Mean nearest-neighbour distance and surface energy, computed for films with (010) faces that contain silicon

Below you'll find the mean nearest-neighbour distance and surface energy of 9 films with (010) faces that contain silicon. Everything was calculated in SevenNet 0.13.0 at the SevenNet-0 level.

| crystal | crystal structure | film | mean nearest-neighbour distance (Å) | surface energy (J/m²) |
|---|---|---|---|---|
| WMoSi3Ge(010) | Amm2 | 4.6 Å | 2.51 | 1.1 |
| VW3Si8(010) | Immm | 11.8 Å | 2.56 | 1.1 |
| Si2N2O(010) | Cmc2_1 | 11.0 Å | 1.66 | 2.1 |
| NiPtSi2(010) | Pmc2_1 | 5.7 Å | 2.33 | 1.6 |
| Sc2Pt3Si2(010) | Pbam | 13.0 Å | 2.55 | 1.3 |
| Si2GeSnC2(010) | Cm | 3.4 Å | 1.94 | 0.8 |
| CoCuSiGe(010) | Pmn2_1 | 5.6 Å | 2.36 | 1.2 |
| Zn2SiO4(010) | Pbam | 9.4 Å | 1.85 | 0.8 |
| SiGeC(010) | C2/m | 3.4 Å | 1.72 | 0.5 |

Sorting by mean nearest-neighbour distance doesn't put surface energy in any recognisable order here.